### Density of states near the Fermi level and defect formation energy for a set of nickel vacancies

For 10 nickel vacancies, the table gives the density of states near the Fermi level and defect formation energy as obtained from PBEsol calculations carried out with GPAW 26.7.0.

| crystal | crystal structure | defect | DOS within 0.4 eV of the Fermi level (states/eV per atom) | defect formation energy (eV) |
|---|---|---|---|---|
| CoNi2Si6 | Immm | Ni vacancy, cell of 35 atoms | 0.213 | 2.589 |
| CoNiSi4 | Pmmn | Ni vacancy, cell of 23 atoms | 0.239 | 2.505 |
| Al2Ni | I4/mmm | Ni vacancy, cell of 26 atoms | 0.286 | 1.801 |
| NiSi2 | fluorite | Ni vacancy, cell of 23 atoms | 0.286 | 2.393 |
| Al3Ni2 | P-3m1 | Ni vacancy, cell of 29 atoms | 0.298 | 0.501 |
| NiPdSiGe | P2_1/m | Ni vacancy, cell of 31 atoms | 0.332 | 1.418 |
| BaNi2P4 | I4/mmm | Ni vacancy, cell of 27 atoms | 0.369 | 1.718 |
| Li2InNi | F-43m | Ni vacancy, cell of 31 atoms | 0.434 | 0.514 |
| InNi2AuBi | P3m1 | Ni vacancy (next to 3 Au, 2 Bi, 3 In and 3 Ni), cell of 29 atoms | 0.457 | −0.078 |
| LiAlNi4Se8 | F-43m | Ni vacancy, cell of 27 atoms | 0.604 | 1.790 |

Crystals with a higher defect formation energy tend to have a lower density of states near the Fermi level, although the trend is not without exceptions. The Ni vacancy in LiAlNi4Se8 and the Ni vacancy in Al3Ni2 go against this trend. The Ni vacancy in LiAlNi4Se8 has the higher defect formation energy of the two (1.790 eV against 0.501 eV), yet its density of states near the Fermi level, 0.604 states/eV per atom, is higher than that of the Ni vacancy in Al3Ni2, 0.298 states/eV per atom. The highest defect formation energy in the table belongs to the Ni vacancy in CoNi2Si6 (2.589 eV), the lowest to the Ni vacancy in InNi2AuBi (−0.078 eV). The 4 crystals that contain silicon have a mean defect formation energy of 2.226 eV, compared with 1.041 eV for the rest. The Ni vacancy in Al2Ni and the Ni vacancy in LiAlNi4Se8 have nearly the same defect formation energy (1.801 eV and 1.790 eV), but clearly different values of density of states near the Fermi level, 0.286 states/eV per atom and 0.604 states/eV per atom. All defects are taken to be neutral. Their energies are given for atoms exchanged with the pure elements.